Elastic constant C44, minimum direct gap and elastic constant C11 of crystals that contain oxygen

We report the elastic constant C44, minimum direct gap and elastic constant C11 of 18 crystals that contain oxygen. The values were obtained from r2SCAN calculations in the unnamed code.

```
crystal      structure  C44 (GPa)  minimum direct gap (eV)  C11 (GPa)
SnO2            P3_221       2.00                     2.43         17
BaHgO2            R-3m       3.99                     3.08         63
LaZnSbO         P4/nmm       2.57                     0.20        149
MgO        zinc blende      87.17                     4.33        155
CaWO4         I4_1/amd      24.33                     4.92        157
BPO4               I-4      70.52                     8.47        159
Lu2O3            P-4m2      24.87                     1.58        212
ZrSO             P2_13      60.47                     3.50        217
ZnIn2O4         spinel      75.89                     1.94        224
CuScO2            R-3m      20.85                     2.47        224
ScZn4InO7     P6_3/mmc      45.46                     1.78        238
Mg4TiSiO8        F-43m     110.03                     5.16        291
BaSrGe2O6       P4/mmm     162.63                     0.90        301
CdSnO3             R3c      79.87                     1.50        320
Cs2TaNbO6       P4/mmm     123.28                     1.71        366
Ga3InO6             R3      77.19                     3.06        374
GeSnO4          I4_1/a      37.80                     2.07        404
K3Ta2NbO9       P4/mmm     105.46                     2.66        450
```

Across the table, the elastic constant C44 spans from 2.00 GPa for SnO2 up to 162.63 GPa for BaSrGe2O6. Crystals with a higher elastic constant C44 tend to have a higher elastic constant C11 as well. MgO and GeSnO4 run against this tendency. MgO has the higher elastic constant C44 of the two (87.17 GPa against 37.80 GPa), yet its elastic constant C11 is lower (155 GPa against 404 GPa).